This table records the degree of spin polarisation near the Fermi level, c-axis product of resistivity and mean free path, maximum atomic spin moment and volume per atom calculated for 6 crystals of space group I4/mmm that contain copper. VASP was used with PBE throughout.

```
crystal   degree of spin polarisation (%)  c-axis product of resistivity and mean free path (×10⁻¹⁶ Ω m²)  max. spin moment of an atom (μB)  volume per atom (Å³)
Al2Co2Cu                             54.2                                                          16.712                              1.23                12.270
Co2NiCu                              73.2                                                           6.991                              1.69                11.166
Ni3Cu                                68.4                                                           8.961                              0.56                11.124
Co2Cu                                67.4                                                           8.351                              1.59                11.287
CoNi2Cu2                             72.1                                                          10.088                              1.70                11.334
Co3Cu                                75.2                                                           6.201                              1.73                11.169
```

The c-axis product of resistivity and mean free path ranged from 6.201 ×10⁻¹⁶ Ω m² for Co3Cu to 16.712 ×10⁻¹⁶ Ω m² for Al2Co2Cu. Where the c-axis product of resistivity and mean free path was larger, the degree of spin polarisation near the Fermi level was usually lower. One counterexample was CoNi2Cu2, whose c-axis product of resistivity and mean free path of 10.088 ×10⁻¹⁶ Ω m² was larger than that of Co2Cu, at 8.351 ×10⁻¹⁶ Ω m². Its degree of spin polarisation near the Fermi level, 72.1 %, was nevertheless higher than the 67.4 % found for Co2Cu. Volumes from PBE are usually slightly larger than measured ones, which makes the densities slightly too low.